Calculated values of the mean nearest-neighbour distance and net spin moment per atom are reported for 10 films with (110) faces. The unnamed code was used throughout, with PBEsol as the method.

| crystal | crystal structure | film | mean nearest-neighbour distance (Å) | net moment per atom (μB) |
|---|---|---|---|---|
| MnFeNiPt(110) | P4mm | 5.7 Å | 2.47 | 1.969 |
| Fe3Co5Mo2(110) | – | 10 Å, Mo at the surface | 2.41 | 1.482 |
| V2Mn2O7(110) | C2/m | 10.0 Å | 1.78 | 0.909 |
| CoNiCu(110) | I4mm | 3.5 Å | 2.35 | 0.802 |
| MnCo2Ni2Pt2W(110) | – | 8 Å, W at the surface | 2.45 | 0.781 |
| NiPd(110) | P4/mmm | 5.7 Å | 2.54 | 0.564 |
| Co2As2O7(110) | C2/m | 14.9 Å | 1.77 | 0.545 |
| V4SeO7(110) | – | 13 Å, Se at the surface | 1.91 | 0.333 |
| Al2CoCu(110) | P4/mmm | 10.1 Å | 2.44 | 0.088 |
| Ta10CoRuMo8(110) | – | 9 Å, Ru at the surface | 2.66 | 0.043 |

The mean nearest-neighbour distance ranges from 1.77 Å for Co2As2O7(110) to 2.66 Å for Ta10CoRuMo8(110). For the crystals in the table, the mean nearest-neighbour distance gives no clear indication of the net spin moment per atom. Although MnFeNiPt(110) and MnCo2Ni2Pt2W(110) have nearly equal values of the mean nearest-neighbour distance, 2.47 Å and 2.45 Å, the net spin moment per atom is 1.969 μB for MnFeNiPt(110) and 0.781 μB for MnCo2Ni2Pt2W(110).